### Band gap and refractive index of crystals of two elements

This table lists the band gap and refractive index of 13 crystals of two elements. All values were calculated with r2SCAN in the unnamed plane-wave code.

```
crystal              band gap (eV)  long-wavelength refractive index
SiO2 (rutile)                6.512                               1.8
CsF (rock salt)              6.139                               1.5
Li2S (antifluorite)          3.874                               1.9
CaSe (zinc blende)           3.697                               1.9
BeSe (zinc blende)           3.125                               2.4
ZnS (P3m1)                   2.719                               2.3
CaC2 (P4_2/mnm)              2.247                               1.9
CaTe (rock salt)             1.960                               2.4
AlP (zinc blende)            1.927                               2.7
ZnTe (R3m)                   1.812                               2.8
In2O3 (Ia-3)                 1.655                               2.1
AgBr (wurtzite)              1.562                               2.0
BP (wurtzite)                1.192                               2.9
```

Across the table, a higher refractive index tends to go with a smaller band gap. BeSe and AgBr go against this tendency. BeSe has the higher refractive index of the two (2.4 against 2.0), yet its band gap (3.125 eV) is larger than that of AgBr (1.562 eV). The highest refractive index here is that of BP, 2.9, and the lowest is that of CsF, 1.5.